This table holds calculated band gaps of 19 crystals that contain sodium. Method: WC, program: FLEUR MaX-R8.1. Before these calculations, each structure was relaxed with PBE. Mean atomic mass is fixed by the formula, so it is not a result of these calculations.

<table>
<tr><th>crystal</th><th>structure</th><th>band gap (eV)</th><th>mean atomic mass (u)</th></tr>
<tr><td>NaScF4</td><td>R-3m</td><td>6.11</td><td>24</td></tr>
<tr><td>Cs2NaBiF6</td><td>Fm-3m</td><td>4.96</td><td>61</td></tr>
<tr><td>NaAlH4</td><td>I4_1/a</td><td>4.47</td><td>9</td></tr>
<tr><td>NaLi7O4</td><td>P-43m</td><td>4.33</td><td>11</td></tr>
<tr><td>NaSbF4</td><td>R-3m</td><td>3.65</td><td>37</td></tr>
<tr><td>Na2HCl</td><td>P4/mbm</td><td>2.64</td><td>21</td></tr>
<tr><td>NaLaZrTiO6</td><td>P2/m</td><td>1.94</td><td>40</td></tr>
<tr><td>Na2TaNbO6</td><td>Fm-3m</td><td>1.88</td><td>42</td></tr>
<tr><td>KNaTaNbO6</td><td>Pmmm</td><td>1.81</td><td>43</td></tr>
<tr><td>Rb2NaBiCl6</td><td>P4/mmm</td><td>1.55</td><td>62</td></tr>
<tr><td>Na2AuBr2Cl</td><td>P3m1</td><td>1.11</td><td>73</td></tr>
<tr><td>NaBiO3</td><td>R-3</td><td>1.10</td><td>56</td></tr>
<tr><td>NaCu3Ru2S6</td><td>C2/m</td><td>0.00</td><td>51</td></tr>
<tr><td>NaBi</td><td>P4/mmm</td><td>0.00</td><td>116</td></tr>
<tr><td>NaCeO2</td><td>I4_1/amd</td><td>0.00</td><td>49</td></tr>
<tr><td>Na4Tl3Cd</td><td>P-4m2</td><td>0.00</td><td>102</td></tr>
<tr><td>NaIn</td><td>CsCl type</td><td>0.00</td><td>69</td></tr>
<tr><td>NaNdZr2O6</td><td>Fm-3m</td><td>0.00</td><td>45</td></tr>
<tr><td>NaHgSb</td><td>P6_3/mmc</td><td>0.00</td><td>115</td></tr>
</table>

The band gap and the mean atomic mass tend to move in opposite directions: a larger band gap mostly comes with a lower mean atomic mass. An exception: Cs2NaBiF6 has a larger band gap than Na2TaNbO6 (4.96 eV against 1.88 eV), while its mean atomic mass is higher (61 u against 42 u).